Longitudinal speeds of sound of crystals of space group P3m1

For 11 crystals of space group P3m1, longitudinal speeds of sound were computed using PBE in VASP 6.6.1, and the results are collected below. No calculation lies behind the mean atomic mass. It is fixed by the composition in the formula.

| crystal | longitudinal speed of sound (km/s) | mean atomic mass (u) |
|---|---|---|
| ScInN2 | 6.2 | 46.95 |
| YGaN2 | 5.7 | 46.66 |
| AlInBi2 | 3.0 | 139.94 |
| Zn3TeSeS | 4.2 | 72.46 |
| Zn2SeS | 4.7 | 60.45 |
| MgZnCdO3 | 5.4 | 41.68 |
| AlBAs2 | 6.2 | 46.91 |
| ScAlN2 | 8.7 | 24.99 |
| ScGaN2 | 7.1 | 35.67 |
| AlGaInSb3 | 3.9 | 96.13 |
| TaSiC2 | 6.5 | 58.26 |

The longitudinal speed of sound ranges from 3.0 km/s for AlInBi2 to 8.7 km/s for ScAlN2. A higher longitudinal speed of sound tends to come with a lower mean atomic mass in this set. Compare TaSiC2 with MgZnCdO3. The longitudinal speed of sound of TaSiC2 is 6.5 km/s, that of MgZnCdO3 5.4 km/s, and yet the mean atomic mass of TaSiC2 (58.26 u) is higher than that of MgZnCdO3 (41.68 u).